**Table of Debye temperature, longitudinal speed of sound, volume per atom and Young's modulus for crystals of space group Cm**

The table below gives the Debye temperature, longitudinal speed of sound, volume per atom and Young's modulus of 16 crystals of space group Cm. I calculated all values with PET-OMAD-S in UPET 0.3.1.

```
crystal      elastic Debye temperature (K)  longitudinal speed of sound (km/s)  volume per atom (Å³)  Young's modulus (GPa)
YSc2AlN4                             752.9                               8.493                  11.3                  306.7
LiSiGeN3                             752.8                               8.240                  10.4                  240.3
Y3Sc4N7                              725.6                               8.332                  12.5                  324.4
Al3GaIn2N6                           577.5                               7.304                  12.1                  217.7
GaInN2                               458.7                               6.097                  13.3                  183.7
ScAl2B5As8                           393.9                               5.430                  16.8                  109.6
Si4Ge5Sn2C                           351.9                               5.191                  21.1                  103.7
PtW2Si3                              331.1                               5.018                  14.0                  196.7
Si3Ge5Sn2                            305.9                               4.768                  23.9                   85.7
In6AsP5                              280.8                               4.600                  25.9                   79.3
Si3Ge5SnPb                           275.8                               4.370                  24.3                   78.5
Mg4IBr7                              230.9                               3.570                  26.7                   43.9
Mg2CdHg3S6                           197.6                               3.796                  24.2                   43.5
Al2InBi2As                           195.8                               3.456                  30.3                   53.1
BeCd4Te3Se2                          186.9                               3.473                  29.0                   45.2
Cd6HgTe6Se                           152.8                               3.095                  33.4                   35.7
```

Cd6HgTe6Se has the largest volume per atom in the table, at 33.4 Å³, while LiSiGeN3 has the smallest, at 10.4 Å³. Crystals with a higher longitudinal speed of sound mostly have a smaller volume per atom. Compared with Mg2CdHg3S6, In6AsP5 has a higher longitudinal speed of sound, 4.600 km/s against 3.796 km/s. Its volume per atom, however, is larger: 25.9 Å³ for In6AsP5 and 24.2 Å³ for Mg2CdHg3S6. Of the crystals in the table, 5 contain nitrogen. Their mean volume per atom is 11.9 Å³, compared with 24.5 Å³ for the remaining ones.